Shear modulus, formation energy and transverse speed of sound computed for crystals of space group I-4m2

The table below lists the shear modulus, formation energy and transverse speed of sound of 18 crystals of space group I-4m2, calculated with PET-OMat-S in UPET. Note on the columns: the mean atomic mass is obtained from the formula, not from the calculations.

```
crystal,shear modulus (GPa),mean atomic mass (u),formation energy (eV/atom),transverse speed of sound (km/s)
Hg5Se3S2,15.1,130.4,-0.161,1.4
MgHg4Se5,14.9,122.2,-0.400,1.5
BaFeHgAs2,16.7,108.7,-0.270,1.5
ZnCd2Te2Se,15.6,104.1,-0.511,1.7
BaFeCuAs2,27.6,81.3,-0.482,2.1
AlIn2As3,29.1,80.2,-0.301,2.4
GdCoAgB2,65.4,69.1,-0.028,2.7
Al3Sb2As,31.3,66.6,-0.233,2.8
NbNiRuSi2,64.5,61.8,-0.475,3.0
FeCo2Ni,79.5,58.1,-0.018,3.0
TiFePdSi2,57.6,53.3,-0.462,3.0
AlGa2As2N,46.3,55.0,-0.201,3.1
CaCoNiSi2,58.9,42.8,-0.615,3.5
YScIn2N4,92.5,52.4,-0.769,3.7
CaMnCoP2,70.8,43.2,-0.875,3.8
YSc2InN4,112.4,43.7,-1.312,4.4
Si6SnC7,159.4,26.5,-0.064,6.4
Si6GeC7,175.8,23.2,-0.171,7.0
```

The highest transverse speed of sound in the table belongs to Si6GeC7, with 7.0 km/s. The lowest belongs to Hg5Se3S2, with 1.4 km/s. As a rule, though not without exception, a crystal with a higher mean atomic mass has a lower transverse speed of sound. The trend does not hold for every pair. YSc2InN4 has the higher mean atomic mass (43.7 u against 42.8 u), yet its transverse speed of sound is higher than that of CaCoNiSi2 (4.4 km/s against 3.5 km/s). The mean transverse speed of sound is 1.5 km/s over the 3 crystals that contain mercury and 3.5 km/s over the rest.